For 9 point defects in crystals that contain indium, the maximum gap near the Fermi level, outward shift of the neighbours and defect formation energy listed here come from calculations with PBEsol, carried out in VASP.

```json
[
  {"crystal": "Ga2In2SbP3", "crystal structure": "Cmm2", "defect": "Sb-on-Ga antisite, cell of 32 atoms", "max. gap near the Fermi level (eV)": 0.30, "mean outward shift of neighbours (Å)": 0.2, "defect formation energy (eV)": 1.687},
  {"crystal": "Sc5InN6", "crystal structure": "C2/m", "defect": "N vacancy (next to 1 In and 5 Sc), cell of 35 atoms", "max. gap near the Fermi level (eV)": 0.21, "mean outward shift of neighbours (Å)": 0.1, "defect formation energy (eV)": 2.795},
  {"crystal": "Zn2InCuSe4", "crystal structure": "I-42m", "defect": "Zn vacancy, cell of 31 atoms", "max. gap near the Fermi level (eV)": 0.47, "mean outward shift of neighbours (Å)": -0.2, "defect formation energy (eV)": 2.237},
  {"crystal": "AlGa2InP4", "crystal structure": "P-4m2", "defect": "Ga-on-In antisite, cell of 32 atoms", "max. gap near the Fermi level (eV)": 1.37, "mean outward shift of neighbours (Å)": -0.1, "defect formation energy (eV)": -0.460},
  {"crystal": "ScAlInN3", "crystal structure": "P3m1", "defect": "Al-on-In antisite, cell of 24 atoms", "max. gap near the Fermi level (eV)": 1.53, "mean outward shift of neighbours (Å)": -0.1, "defect formation energy (eV)": -2.522},
  {"crystal": "Al2In2AsP3", "crystal structure": "Pm", "defect": "Al-on-In antisite (next to 1 As and 3 P), cell of 32 atoms", "max. gap near the Fermi level (eV)": 0.98, "mean outward shift of neighbours (Å)": -0.1, "defect formation energy (eV)": -0.763},
  {"crystal": "Sc3Al3GaIn4BN12", "crystal structure": "P3", "defect": "N vacancy (site 1 of 8), cell of 23 atoms", "max. gap near the Fermi level (eV)": 0.67, "mean outward shift of neighbours (Å)": 0.5, "defect formation energy (eV)": 3.991},
  {"crystal": "InGaZnO4", "crystal structure": "R3m", "defect": "O vacancy (next to 1 Ga and 3 In), cell of 27 atoms", "max. gap near the Fermi level (eV)": 0.38, "mean outward shift of neighbours (Å)": 0.0, "defect formation energy (eV)": 4.403},
  {"crystal": "Y2Sc2InN5", "crystal structure": "C2/m", "defect": "Y-on-Sc antisite, cell of 30 atoms", "max. gap near the Fermi level (eV)": 0.68, "mean outward shift of neighbours (Å)": 0.1, "defect formation energy (eV)": 0.416}
]
```

At one end of the range stands the O vacancy in InGaZnO4, whose defect formation energy of 4.403 eV is the highest here. At the other end is the Al-on-In antisite in ScAlInN3, with -2.522 eV. The maximum gap near the Fermi level and the defect formation energy tend to pull in opposite directions: where the maximum gap near the Fermi level is larger, the defect formation energy is usually lower.

Not every crystal follows suit. Although the N vacancy in Sc3Al3GaIn4BN12 exceeds the Sb-on-Ga antisite in Ga2In2SbP3 in maximum gap near the Fermi level, with 0.67 eV against 0.30 eV, its defect formation energy of 3.991 eV is higher than that of the Sb-on-Ga antisite in Ga2In2SbP3, which is 1.687 eV. Likewise, the maximum gap near the Fermi level of the O vacancy in InGaZnO4 is larger than that of the N vacancy in Sc5InN6, 0.38 eV against 0.21 eV, and still its defect formation energy is higher, with 4.403 eV for the O vacancy in InGaZnO4 compared with 2.795 eV for the N vacancy in Sc5InN6. Although the N vacancy in Sc3Al3GaIn4BN12 and the Y-on-Sc antisite in Y2Sc2InN5 share almost the same maximum gap near the Fermi level, namely 0.67 eV and 0.68 eV, they differ markedly in defect formation energy, with 3.991 eV and 0.416 eV.

These are neutral defects, and their energies are measured against the pure elements with which atoms are exchanged.